**Table of density of states near the Fermi level and work function for films with (001) faces**

For 19 films with (001) faces, we calculated the density of states near the Fermi level and work function with LDA, using VASP 6.6.1. The results are collected in the table. The crystal structures were relaxed beforehand with PBEsol, a different method from the one used for these calculations.

```
crystal          crystal structure                     film  DOS within 0.2 eV of the Fermi level (states/eV per atom)  work function (eV)
NaHg(001)                     Cmcm                   10.3 Å                                                      0.354               3.004
Zr2N(001)                   rutile                    8.2 Å                                                      0.899               3.307
LuZrS2(001)                      –  11 Å, Zr at the surface                                                      0.540               3.498
V(001)                         bcc                   10.4 Å                                                      1.465               4.035
Y2Sc3As5(001)                    –   14 Å, Y at the surface                                                      0.143               4.191
Ti3Ta2Si10(001)                  –  11 Å, Ta at the surface                                                      0.727               4.412
AuSn4(001)                    Ccce                   12.9 Å                                                      0.492               4.420
HfC(001)                 rock salt                   13.8 Å                                                      0.129               4.440
TiSi(001)                     Pnma                    5.0 Å                                                      1.255               4.521
AlFe4Si2(001)                    –  10 Å, Si at the surface                                                      0.627               4.611
Ag(001)                        fcc                   12.2 Å                                                      0.285               4.669
NiPdSi2(001)                P2_1/m                   11.7 Å                                                      0.413               4.768
NiSi(001)                        –   9 Å, Ni at the surface                                                      0.313               4.962
CoCu2(001)                  I4/mmm                   22.0 Å                                                      0.920               4.991
PdSe2(001)                    Pa-3                    9.4 Å                                                      0.414               5.022
NiPd2RuGe2(001)              P-4m2                   19.2 Å                                                      0.850               5.044
TaW2(001)                     Fmmm                   13.5 Å                                                      0.600               5.062
FeB(001)                      Pnma                    7.9 Å                                                      0.762               5.124
NbPS(001)                     Immm                   17.8 Å                                                      0.440               5.304
```

The highest density of states near the Fermi level in the table belongs to V(001) and the lowest density of states near the Fermi level to HfC(001). The density of states near the Fermi level and the work function vary here without any evident relation to each other.